Calculated effective hole mass, density, volume per atom and band gap across crystals of three elements

The table lists 11 crystals of three elements. For each one it gives the effective hole mass, density, volume per atom and band gap. All values were calculated with r2SCAN+rVV10 in VASP 6.6.1.

| crystal | structure | hole mass (mₑ) | density (g/cm³) | volume per atom (Å³) | band gap (eV) |
|---|---|---|---|---|---|
| BAsN2 | R3m | 1.394 | 3.9 | 12.21 | 1.580 |
| Ge2N2O | Imm2 | 1.370 | 4.6 | 13.59 | 3.184 |
| BiClO | P4/nmm | 1.046 | 7.8 | 18.59 | 2.986 |
| AlBN2 | Aem2 | 0.989 | 2.7 | 10.09 | 2.800 |
| Ge2OF2 | C2/m | 0.871 | 4.3 | 15.47 | 3.424 |
| W2Se3S | Cm | 0.808 | 8.8 | 20.08 | 1.128 |
| W3Te4Se2 | P3m1 | 0.632 | 9.1 | 24.77 | 0.427 |
| CrHg2O4 | C2/c | 0.597 | 7.6 | 16.06 | 0.808 |
| MgHgS2 | R3m | 0.593 | 5.5 | 21.68 | 0.736 |
| BaZrN2 | P4/nmm | 0.533 | 5.9 | 18.10 | 1.421 |
| Pb2SeS | P4mm | 0.133 | 7.9 | 27.76 | 0.478 |

As a rule, the volume per atom goes down as the band gap goes up. It is a tendency, not a law. Not every crystal fits. Ge2OF2 has a larger band gap than AlBN2, 3.424 eV against 2.800 eV. Yet its volume per atom is larger, 15.47 Å³ against 10.09 Å³. BiClO and BAsN2 also go against the trend. BiClO has the larger band gap, 2.986 eV against 1.580 eV. Yet its volume per atom is larger, at 18.59 Å³ against 12.21 Å³. Split the table in two. The 3 crystals that contain selenium average 0.678 eV in band gap, the rest 2.117 eV. The band gap ranges from 0.427 eV for W3Te4Se2 up to 3.424 eV for Ge2OF2.